# Crystals of space group P3m1 and their density, formation energy and lattice parameter a

We calculated the density, formation energy and lattice parameter a of 11 crystals of space group P3m1 with PBE+D3(BJ), using GPAW 26.7.0. The results are given in the table.

```
crystal	density (g/cm³)	formation energy (eV/atom)	a (Å)
Nb2SeO3	6.135	-1.82	3.0587
Ti2ReMoS8	4.965	-0.99	3.2352
TiPtMo2S8	5.405	-0.77	3.2289
GaIn2S4	4.246	-0.60	3.9210
NbWTe2SeS	8.152	-0.55	3.4225
Pt2Te3S	10.140	-0.38	3.9504
Zn4P2IBr	4.534	-0.38	4.0123
WSnTeS3	6.928	-0.34	3.4526
In2Se3	5.270	-0.21	4.2020
Cu2SbBr	5.829	0.03	4.0155
GePbP2	5.272	0.13	3.8125
```

Pt2Te3S has the highest density, at 10.140 g/cm³, and GaIn2S4 the lowest, at 4.246 g/cm³. Across the table, the lattice parameter a does not predict the density in any clear way.

Calculations of this kind do not establish that all these crystals can be made. Some of them exist only on paper.